### Table of Fermi velocities for crystals that contain copper

For 11 crystals that contain copper, Fermi velocities were calculated with AM05 using SIESTA 5.4.2. The results are listed below. Mean atomic mass is taken from the formula and is not an output of the calculations.

```
crystal,structure,mean atomic mass (u),mean Fermi velocity (×10⁵ m/s)
AlCuAg2,I-4m2,76.57,10.2
SrCuO2,P4/mmm,45.79,6.5
Cu2AgGe,Heusler,76.90,10.4
Cu3Pt,Cu3Au type,96.43,5.9
TiCu,P4/nmm,55.71,4.0
Al2Cu,antifluorite,39.17,11.5
TiCu,CsCl type,55.71,2.1
InCoCuAu,F-43m,108.57,3.8
CuBiTe2,R3m,131.93,3.5
Cu2NCl,P3m1,44.14,2.2
ZrCu,P4/nmm,77.39,5.0
```

Of all entries, Al2Cu shows the highest Fermi velocity and TiCu (CsCl type) the lowest: 11.5 ×10⁵ m/s against 2.1 ×10⁵ m/s. In this table, Fermi velocity and mean atomic mass show no clear relation.